### Results for crystals that contain lithium: density, mean nearest-neighbour distance and effective electron mass

The density, mean nearest-neighbour distance and effective electron mass of 13 crystals that contain lithium were computed at the PBE+D3 level with SIESTA 5.4.2. The table below gives the results.

| crystal | density (g/cm³) | mean nearest-neighbour distance (Å) | electron mass (mₑ) |
|---|---|---|---|
| LiInO2 (I4_1/amd) | 5.7 | 2.201 | 0.29 |
| Li3P (P6_3/mmc) | 1.5 | 2.446 | 0.30 |
| LiBr (rock salt) | 3.6 | 2.716 | 0.32 |
| KLi3Br4 (Pm-3m) | 3.1 | 2.934 | 0.38 |
| KNaLi2I2Cl2 (R3m) | 3.1 | 2.896 | 0.40 |
| Li2CdGeO4 (C222_1) | 4.3 | 1.892 | 0.40 |
| KLiBr2 (P4/mmm) | 2.9 | 3.087 | 0.42 |
| Li4Cd2SiGeO8 (C2) | 4.1 | 1.845 | 0.44 |
| K3LiBr4 (Pm-3m) | 2.8 | 3.217 | 0.45 |
| Li2CdSiO4 (C222_1) | 3.8 | 1.801 | 0.47 |
| Cs2LiBiBr6 (Fm-3m) | 4.5 | 3.003 | 0.49 |
| CsLiZnF4 (P4/mmm) | 4.1 | 2.184 | 0.53 |
| LiNO3 (R3m) | 2.1 | 1.454 | 2.06 |

The highest density in the table belonged to LiInO2 (5.7 g/cm³), the lowest to Li3P (1.5 g/cm³). Across the entries, the mean nearest-neighbour distance and the density varied without a clear pattern between them.

These calculations did not show whether all of these crystals can be made, and some exist only on paper.